For 13 crystals of space group Cm that contain nitrogen, we worked out the band gaps. The method was PBEsol, and the program was FLEUR MaX-R8.1. The table shows the values. The structures used here come from an earlier relaxation with PBE. The mean atomic mass is fixed by the formula. The calculations do not change it.

```
crystal     mean atomic mass (u)  band gap (eV)
Y2ScInN4                      49            0.9
Ga5InN6                       46            1.1
YScGa4N6                      41            2.5
Al5GaN6                       24            3.5
Al3Ga2InN6                    35            2.0
Y4ScInN6                      50            0.6
GaAlN2                        31            2.8
Y2GaInN4                      52            0.8
WMoN2                         77            0.0
ScInN2                        47            1.4
ScGa5N6                       40            1.9
Y2Sc3InN6                     43            0.6
Y5GaN6                        50            1.0
```

Crystals with a higher mean atomic mass mostly have a smaller band gap. This is a trend, not a strict rule. Y5GaN6 and Y2Sc3InN6 go against this trend. The mean atomic mass of Y5GaN6 is higher (50 u against 43 u). But its band gap is larger (1.0 eV against 0.6 eV). We split the table into two groups. The 3 crystals that contain aluminium have a mean band gap of 2.8 eV. The others average 1.1 eV. Some of these crystals exist only on paper. The calculations do not show whether all of them can be made.